Below, 9 crystals of space group P3m1 that contain carbon are compared by their bulk modulus and lattice parameter a. Every entry is a calculated result, obtained with PET-MAD-S 1.6 in UPET 0.3.1.

```
crystal  bulk modulus (GPa)  a (Å)
K2Sn2CS                33.1   3.70
Si3C                  114.2   3.37
TaSiC2                210.7   3.23
Si7PbC8               188.3   3.15
ZrNbCN                263.0   3.12
MoSi2C3               210.2   3.10
HfNbCN                272.4   3.10
TiNbCN                250.6   2.99
VWCN                  291.3   2.94
```

The bulk modulus ranges from 33.1 GPa for K2Sn2CS to 291.3 GPa for VWCN. The lattice parameter a and the bulk modulus tend to move in opposite directions. ZrNbCN and MoSi2C3 run against this tendency. ZrNbCN has the larger lattice parameter a (3.12 Å against 3.10 Å), yet its bulk modulus is higher (263.0 GPa against 210.2 GPa). Such calculations do not establish that the crystals can be made. Some of them have been described only on paper.